Distance to the site's neighbours and maximum gap near the Fermi level of point defects in crystals that contain tellurium

For each of 6 point defects in crystals that contain tellurium, the following table gives the distance to the site's neighbours and maximum gap near the Fermi level as calculated with r2SCAN in VASP 6.6.1.

| crystal | crystal structure | defect | mean distance to neighbours (Å) | max. gap near the Fermi level (eV) |
|---|---|---|---|---|
| Tl3SbTe3 | R3m | 8.33% Zn | 3.8776 | 0.6 |
| GePbTeS | R3m | 14.3% As | 2.5694 | 0.7 |
| GeSb2Te4 | – | 12.5% Pb, sheet | 3.1832 | 0.7 |
| CdTe | zinc blende | Hg-doped, cell of 32 atoms | 2.8503 | 1.0 |
| Zn5CdTe6 | Cm | 10% Li | 2.6726 | 1.6 |
| MgTe | wurtzite | 12.5% Be | 2.5323 | 2.9 |

In most cases, a larger maximum gap near the Fermi level goes together with a smaller distance to the site's neighbours. An exception is Hg-doped CdTe: its maximum gap near the Fermi level (1.0 eV) is larger than that of GePbTeS with 14.3% As (0.7 eV), yet its distance to the site's neighbours, 2.8503 Å, is larger than that of GePbTeS with 14.3% As (2.5694 Å). With 2.9 eV, MgTe with 12.5% Be shows the largest maximum gap near the Fermi level in the table, while the smallest maximum gap near the Fermi level, 0.6 eV, belongs to Tl3SbTe3 with 8.33% Zn.